# Films with (001) faces: electron affinity, band gap and ionisation energy

The table below covers 6 films with (001) faces. The electron affinity, band gap and ionisation energy in it were calculated with WC, using Quantum ESPRESSO. One thing to keep in mind: the structures were relaxed beforehand with a different method, r2SCAN.

```
crystal      crystal structure    film  electron affinity (eV)  band gap (eV)  ionisation energy (eV)
NaH(001)             rock salt  16.8 Å                    0.87            3.3                    4.15
BiPO4(001)                Cmcm  10.8 Å                    3.36            3.8                    7.21
MoPbO4(001)             I4_1/a  12.0 Å                    4.39            2.7                    7.05
Li4PH(001)              I4_1/a  12.1 Å                    2.05            1.3                    3.37
CaMoO4(001)             I4_1/a   5.7 Å                    3.69            3.6                    7.32
ZnWO4(001)                P2/c  12.3 Å                    4.98            2.7                    7.72
```

For ionisation energy, the two ends are ZnWO4(001) at 7.72 eV and Li4PH(001) at 3.37 eV. A crystal with a larger electron affinity here usually also has a higher ionisation energy, though it isn't a strict rule. Not every crystal fits, though. MoPbO4(001) has an electron affinity of 4.39 eV against 3.36 eV for BiPO4(001), but its ionisation energy, at 7.05 eV, is lower than the 7.21 eV of BiPO4(001).